For 8 crystals with the rock-salt structure, the minimum direct gaps below were computed with LDA using Elk 10.4.9. Before these calculations, the structures were relaxed using PBEsol. No calculation is needed for the mean atomic mass: the formula gives it.

| crystal | mean atomic mass (u) | minimum direct gap (eV) |
|---|---|---|
| PbS | 119.63 | 0.179 |
| BaSe | 108.15 | 1.988 |
| BaS | 84.70 | 2.089 |
| SrTe | 107.61 | 2.305 |
| CaTe | 83.84 | 2.466 |
| CaSe | 59.52 | 2.792 |
| SrO | 51.81 | 3.215 |
| CaO | 28.04 | 3.845 |

The minimum direct gap is largest for CaO, at 3.845 eV, and smallest for PbS, at 0.179 eV. In most pairs of crystals, the one with the higher mean atomic mass has the smaller minimum direct gap. The trend fails for SrTe against BaS. With the higher mean atomic mass (107.61 u against 84.70 u), SrTe has the larger minimum direct gap (2.305 eV against 2.089 eV). Mean minimum direct gap: 3.034 eV for the 3 crystals that contain calcium, 1.955 eV for the rest.